## Crystals that contain mercury: calculated elastic constant C33, elastic constant C13 and transverse speed of sound

Below are calculated values of the elastic constant C33, elastic constant C13 and transverse speed of sound for 15 crystals that contain mercury. The method is SevenNet-l3i5, and the program is SevenNet.

```
crystal,structure,C33 (GPa),C13 (GPa),transverse speed of sound (km/s)
Zn2CdHg3Se6,P3m1,82,32.4,1.486
Hg4TeSe3,P3m1,63,27.4,1.195
MgHg4Te4Se,I-4,45,31.3,1.349
Cd2Hg2SeS3,P3m1,77,35.4,1.545
HgPbO3,R32,124,74.5,1.458
Hg4Te2SeS,P4/mmm,66,40.5,1.222
Hg5Te4Se,I-4m2,43,30.7,1.271
Mn2Co4HgGe,R-3m,259,133.5,1.913
MgHg2S3,P3m1,75,33.5,1.629
Zr4Ti4Ag3Hg,I4mm,149,87.8,1.986
Mg2ZnHgO4,P4mm,124,81.8,2.236
Ca3HgO4,P4/mmm,182,65.7,3.150
Zn2Hg3Se2S3,R3m,89,36.6,1.585
Cd5HgSe3S3,P3m1,79,35.4,1.635
HgGeO3,R32,202,80.7,1.676
```

At the top of the range in transverse speed of sound stands Ca3HgO4, with 3.150 km/s. At the bottom stands Hg4TeSe3, with 1.195 km/s. In most cases, a higher transverse speed of sound goes with a higher elastic constant C33. Compare MgHg2S3 with HgPbO3. The transverse speed of sound is higher for MgHg2S3 (1.629 km/s) than for HgPbO3 (1.458 km/s). Still, the elastic constant C33 of MgHg2S3 is lower, at 75 GPa against 124 GPa. The mean transverse speed of sound is 2.130 km/s for the 4 crystals that contain oxygen. It is 1.529 km/s for the remaining crystals.